**Crystals of space group Cmcm that contain oxygen compared by density, volume per atom, formation energy and band gap**

Tabulated are calculated density, volume per atom, formation energy and band gap (r2SCAN, VASP) for 18 crystals of space group Cmcm that contain oxygen.

```
crystal    density (g/cm³)  volume per atom (Å³)  formation energy (eV/atom)  band gap (eV)
ZnPtO3                 9.9                10.326                     -0.9426           1.52
CaPtO3                 8.2                11.513                     -1.8150           1.57
Y3TaO7                 6.4                13.109                     -3.7473           3.97
CsAuO                  6.2                30.802                     -0.9382           1.78
BaSrZr2O6              5.8                14.429                     -3.6358           3.94
BaSrZrO4               5.6                16.243                     -3.4220           3.73
Y3NbO7                 5.5                13.052                     -3.6865           3.32
BaCaZr2O6              5.4                14.028                     -3.6014           3.99
BaPdS2O                5.3                20.302                     -1.2125           0.00
SrPdS2O                4.9                18.749                     -1.1516           0.00
VCdO3                  4.3                16.296                     -2.1203           1.06
Al2O3                  4.2                 8.147                     -3.0790           5.61
Al2SiO5                3.7                 9.197                     -3.1510           6.59
VAlO4                  3.6                10.767                     -2.8767           3.48
NaV2O5                 3.0                13.991                     -2.5537           0.44
NaMgPO3                2.8                12.640                     -1.7720           0.00
CaVO3                  2.7                16.802                     -3.0091           1.60
CrNO4                  2.6                13.617                     -0.8633           0.00
```

Crystals with a larger band gap mostly have a lower formation energy. The trend does not hold for CsAuO and NaV2O5: with a larger band gap (1.78 eV against 0.44 eV), CsAuO has a higher formation energy (-0.9382 eV/atom against -2.5537 eV/atom). The trend also fails for Al2O3 versus Y3NbO7, where the larger band gap of Al2O3 (5.61 eV vs. 3.32 eV) is accompanied by a higher formation energy (-3.0790 eV/atom vs. -3.6865 eV/atom). Similar band gap (1.57 eV for CaPtO3, 1.60 eV for CaVO3) does not imply similar formation energy here: -1.8150 eV/atom against -3.0091 eV/atom. Averaged over the 3 crystals that contain aluminium, the band gap is 5.23 eV. The remaining crystals average 1.79 eV.